### Table of minimum direct gaps for crystals of two elements

Calculated values (G0W0@PBE, VASP 6.6.1) of the minimum direct gaps for 8 crystals of two elements follow. Structures had been relaxed with LDA before these calculations. The mean atomic mass column follows directly from each formula.

```
crystal,structure,mean atomic mass (u),minimum direct gap (eV)
SnS2,I-42d,60.94,2.7
SiO2,P4_2/mnm,20.03,8.6
SiO2,rutile,20.03,8.5
AlAs,wurtzite,50.95,2.7
GeO2,P4_2/mnm,34.88,4.0
SnC,wurtzite,65.36,1.7
AlSb,zinc blende,74.37,2.5
GaP,R-3m,50.35,1.9
```

Where the mean atomic mass is higher, the minimum direct gap is mostly smaller. Compare SnS2 with GaP: mean atomic mass 60.94 u against 50.35 u, minimum direct gap 2.7 eV against 1.9 eV. The mean atomic mass of SnS2 is higher, yet its minimum direct gap is larger.